Using VASP at the PBEsol level, we obtain the maximum gap near the Fermi level, change in volume per atom, substitution energy and distance to the site's neighbours for 11 sulfur-doped crystals. The table below summarizes them.

| crystal | crystal structure | defect | max. gap near the Fermi level (eV) | change in volume (%) | substitution energy (eV) | mean distance to neighbours (Å) |
|---|---|---|---|---|---|---|
| AlGa2N3 | P3m1 | S-doped, +4.5% biaxial strain in the (0001) plane, cell of 24 atoms | 1.340 | 2.42 | 1.50 | 2.31 |
| Al2AsP | R3m | S-doped, cell of 28 atoms | 1.232 | -0.59 | 0.25 | 2.45 |
| Sc2InN3 | Immm | S-doped, cell of 30 atoms | 1.123 | 3.48 | 1.35 | 2.48 |
| AlN | P6_3/mmc | S-doped, cell of 48 atoms | 2.898 | 3.39 | 5.67 | 2.23 |
| Al3CuAs2Se2 | P-4m2 | S-doped, cell of 32 atoms | 0.704 | -0.75 | 0.22 | 2.43 |
| Cs2YAgCl6 | Fm-3m | S-doped, cell of 30 atoms | 3.274 | -0.33 | 2.82 | 2.52 |
| Al2GaAs2P | P3m1 | S-doped, cell of 24 atoms | 1.014 | -1.27 | -0.02 | 2.43 |
| Na3AsSe3 | P2_13 | S-doped, cell of 28 atoms | 1.980 | -0.93 | -0.17 | 2.27 |
| Cu4BrCl3 | P3m1 | S-doped, cell of 32 atoms | 0.593 | -0.02 | 0.17 | 2.16 |
| BeSe | zinc blende | S-doped, cell of 54 atoms | 2.459 | -0.63 | -0.50 | 2.13 |
| AlP | zinc blende | S-doped, cell of 32 atoms | 1.352 | -0.58 | 0.12 | 2.43 |

S-doped Sc2InN3 shows the largest change in volume per atom in the table (3.48 %), while S-doped Al2GaAs2P shows the smallest (-1.27 %). The change in volume per atom and the substitution energy largely move together: where the change in volume per atom is larger, the substitution energy is usually higher too. S-doped Sc2InN3 and S-doped Cs2YAgCl6 depart from the trend. With a change in volume per atom of 3.48 %, S-doped Sc2InN3 exceeds S-doped Cs2YAgCl6 (-0.33 %), yet the substitution energy of S-doped Sc2InN3, 1.35 eV, is lower than that of S-doped Cs2YAgCl6, 2.82 eV. The 3 crystals that contain nitrogen have a mean change in volume per atom of 3.10 %, the others one of -0.64 %. Throughout, the defects are neutral, and the pure elements serve as the reference for the atoms that are exchanged.